The following table covers 6 crystals of four elements. The band gap, formation energy and effective electron mass given there were calculated in VASP 6.6.1 with PBEsol.

| crystal | structure | band gap (eV) | formation energy (eV/atom) | electron mass (mₑ) |
|---|---|---|---|---|
| Al5Ga5C6N2 | P3m1 | 0.63 | -0.067 | 0.4 |
| Cd2SiSnO6 | R3 | 1.60 | -1.790 | 0.2 |
| Zr2AlTlO6 | Amm2 | 2.71 | -2.678 | 0.8 |
| Cu4Bi3SbS8 | Pm | 0.43 | -0.312 | 0.5 |
| AgBi2S3Cl | P2_1/m | 0.56 | -0.457 | 0.3 |
| Si4GeSnO12 | C222 | 3.60 | -2.399 | 0.8 |

Crystals with a higher formation energy tend, on the whole, to have a smaller band gap. For Al5Ga5C6N2 and Cu4Bi3SbS8 the tendency is reversed. The formation energy is -0.067 eV/atom for Al5Ga5C6N2 and -0.312 eV/atom for Cu4Bi3SbS8, while the band gap is 0.63 eV and 0.43 eV, so that the band gap of Al5Ga5C6N2 is larger despite its higher formation energy. The mean band gap is 2.64 eV for the 3 crystals that contain oxygen, against 0.54 eV for the rest.

Band gaps calculated with PBEsol are usually smaller than measured ones.